I calculated the maximum zone-centre phonon frequency without LO shift, bulk modulus and mean nearest-neighbour distance of 10 crystals that contain tellurium with PBEsol. The program used was GPAW 26.7.0. The results are collected in the table.

\begin{tabular}{lrrrr}
\hline
crystal & structure & max. phonon at Γ, no LO shift (cm⁻¹) & bulk modulus (GPa) & mean nearest-neighbour distance (Å) \\
\hline
Ba2HgTeO6 & Fm-3m & 694 & 120.23 & 2.178 \\
BeTe & wurtzite & 511 & 60.50 & 2.426 \\
MgZn2BeTe4 & P3m1 & 460 & 47.82 & 2.575 \\
In3CuP2Te2 & P-4m2 & 306 & 58.67 & 2.551 \\
In3AuP2Te2 & P-4m2 & 298 & 58.35 & 2.615 \\
Mg2HgTe2S & P3m1 & 286 & 41.74 & 2.628 \\
InMo3Te3 & P6\_3/m & 272 & 42.82 & 2.821 \\
Hg4TeSeS2 & P3m1 & 260 & 51.21 & 2.597 \\
Cd5HgTe3Se3 & Cm & 181 & 46.27 & 2.675 \\
In2BiTe3 & P-3m1 & 112 & 43.41 & 3.118 \\
\hline
\end{tabular}

Most crystals with a larger mean nearest-neighbour distance show a lower maximum zone-centre phonon frequency without LO shift. This does not have to hold for every pair. One exception can be seen when Mg2HgTe2S is compared with Hg4TeSeS2. Mg2HgTe2S has the larger mean nearest-neighbour distance, 2.628 Å against 2.597 Å. But its maximum zone-centre phonon frequency without LO shift is higher, 286 cm⁻¹ against 260 cm⁻¹. Of all crystals in the table, In2BiTe3 has the largest mean nearest-neighbour distance, at 3.118 Å. Ba2HgTeO6 has the smallest mean nearest-neighbour distance, at 2.178 Å.